### Results for films that contain tellurium: mean nearest-neighbour distance, work function and surface energy

Calculations with r2SCAN, carried out in the unnamed plane-wave code, provided the mean nearest-neighbour distance, work function and surface energy of the 17 films that contain tellurium given in the table.

```json
[
  {"crystal": "Pd2Te3(10-10)", "crystal structure": "R-3", "film": "8.1 Å", "mean nearest-neighbour distance (Å)": 2.6205, "work function (eV)": 4.8, "surface energy (J/m²)": 0.486},
  {"crystal": "InMo3Te3(0001)", "crystal structure": "P6_3/m", "film": "6.9 Å", "mean nearest-neighbour distance (Å)": 2.7742, "work function (eV)": 4.5, "surface energy (J/m²)": 0.806},
  {"crystal": "Y5AuTe4(001)", "crystal structure": "I4/m", "film": "6.1 Å", "mean nearest-neighbour distance (Å)": 2.9536, "work function (eV)": 3.2, "surface energy (J/m²)": 0.536},
  {"crystal": "Cu2GeTe3(010)", "crystal structure": "Imm2", "film": "18.8 Å", "mean nearest-neighbour distance (Å)": 2.5403, "work function (eV)": 4.7, "surface energy (J/m²)": 0.326},
  {"crystal": "Cu2SiTe3(100)", "crystal structure": "Imm2", "film": "8.4 Å", "mean nearest-neighbour distance (Å)": 2.5158, "work function (eV)": 4.9, "surface energy (J/m²)": 0.307},
  {"crystal": "ZrGeTe(100)", "crystal structure": "P4/nmm", "film": "3.8 Å", "mean nearest-neighbour distance (Å)": 2.7365, "work function (eV)": 4.5, "surface energy (J/m²)": 0.782},
  {"crystal": "La4InTe3(100)", "crystal structure": "I4/mmm", "film": "16.0 Å", "mean nearest-neighbour distance (Å)": 3.2031, "work function (eV)": 3.1, "surface energy (J/m²)": 0.524},
  {"crystal": "YbTe(001)", "crystal structure": "rock salt", "film": "12.5 Å", "mean nearest-neighbour distance (Å)": 3.0973, "work function (eV)": 2.9, "surface energy (J/m²)": 0.418},
  {"crystal": "Cu2GeTeS2(100)", "crystal structure": "Imm2", "film": "5.9 Å", "mean nearest-neighbour distance (Å)": 2.2868, "work function (eV)": 5.4, "surface energy (J/m²)": 0.405},
  {"crystal": "La2BiTe(101)", "crystal structure": "I4_1/amd", "film": "11.6 Å", "mean nearest-neighbour distance (Å)": 3.1761, "work function (eV)": 3.2, "surface energy (J/m²)": 0.756},
  {"crystal": "LaScTe(100)", "crystal structure": "P4/nmm", "film": "6.7 Å", "mean nearest-neighbour distance (Å)": 3.1192, "work function (eV)": 3.1, "surface energy (J/m²)": 0.876},
  {"crystal": "Ta4InTe4Se4(001)", "crystal structure": "F-43m", "film": "16.8 Å", "mean nearest-neighbour distance (Å)": 2.6083, "work function (eV)": 4.8, "surface energy (J/m²)": 0.179},
  {"crystal": "GeSb2Te4(10-11)", "crystal structure": "R-3m", "film": "7.6 Å", "mean nearest-neighbour distance (Å)": 2.8082, "work function (eV)": 4.9, "surface energy (J/m²)": 0.197},
  {"crystal": "LaBiTe2O(110)", "crystal structure": "P4/nmm", "film": "6.4 Å", "mean nearest-neighbour distance (Å)": 2.6840, "work function (eV)": 3.5, "surface energy (J/m²)": 0.556},
  {"crystal": "Sb3Te2(10-11)", "crystal structure": "R-3m", "film": "10.9 Å", "mean nearest-neighbour distance (Å)": 2.8863, "work function (eV)": 4.9, "surface energy (J/m²)": 0.259},
  {"crystal": "ScTe(11-20)", "crystal structure": "NiAs type", "film": "14.1 Å", "mean nearest-neighbour distance (Å)": 2.8946, "work function (eV)": 3.4, "surface energy (J/m²)": 0.756},
  {"crystal": "La2SbTe3(100)", "crystal structure": "P4/nmm", "film": "6.6 Å", "mean nearest-neighbour distance (Å)": 3.1339, "work function (eV)": 4.2, "surface energy (J/m²)": 0.841}
]
```

The work function ranges from 2.9 eV for YbTe(001) to 5.4 eV for Cu2GeTeS2(100). Where the mean nearest-neighbour distance is larger, the work function is mostly smaller.

Counter to this tendency, the work function of GeSb2Te4(10-11) (4.9 eV) is larger than that of Cu2GeTe3(010) (4.7 eV), even though the mean nearest-neighbour distance of GeSb2Te4(10-11) is larger (2.8082 Å vs 2.5403 Å). The tendency is also not followed by Sb3Te2(10-11) and LaBiTe2O(110). A larger mean nearest-neighbour distance is computed for Sb3Te2(10-11) (2.8863 Å) than for LaBiTe2O(110) (2.6840 Å), whereas the work function of Sb3Te2(10-11), 4.9 eV, is larger than that of LaBiTe2O(110), 3.5 eV.